Using SevenNet 0.13.0 and SevenNet-0, we calculated the defect formation energy and outward shift of the neighbours of 13 point defects in crystals that contain oxygen, and the table that follows lists them for each crystal.

```
crystal	crystal structure	defect	defect formation energy (eV)	mean outward shift of neighbours (Å)
Al2O3	C2/m	Al vacancy (6-fold site), cell of 29 atoms	12.1	0.26
ZrHfGe2O8	I-4	Ge vacancy (site 2 of 2), cell of 23 atoms	10.9	0.19
Zr3HfO8	Pmm2	O vacancy (site 5 of 6), cell of 23 atoms	6.3	0.14
LaYNb2O8	C2	O vacancy (site 1 of 4), cell of 23 atoms	6.0	0.03
Y2TaNbO8	C2	Nb-on-Y antisite (site 1 of 2), cell of 24 atoms	5.4	-0.06
LaAlO3	I4/mcm	La-on-Al antisite, cell of 40 atoms	4.6	0.25
SrTiO3	cubic perovskite	Ti-on-Sr antisite, cell of 40 atoms	4.6	-0.05
AlGaIn2O6	R3	In-on-Al antisite, cell of 40 atoms	3.7	0.17
ScTaO4	Cmmm	Sc-on-Ta antisite, −1.6% biaxial strain in the (001) plane, cell of 24 atoms	3.4	0.10
SiGe3O8	C2/m	Ge-on-Si antisite, cell of 48 atoms	2.9	0.08
CdO	zinc blende	Cd vacancy, cell of 31 atoms	2.4	0.40
ZnO	rock salt	Zn vacancy, cell of 53 atoms	0.3	0.13
Al3GaO6	R3	Al-on-Ga antisite, cell of 40 atoms	-2.9	-0.05
```

As for the outward shift of the neighbours, the two ends of the range are marked by the Cd vacancy in CdO with 0.40 Å and by the Nb-on-Y antisite in Y2TaNbO8 with -0.06 Å. A plot of the outward shift of the neighbours against the defect formation energy would show the points scattered without a clear trend.

The defect energies are for neutral defects, with atoms exchanged with the pure elements.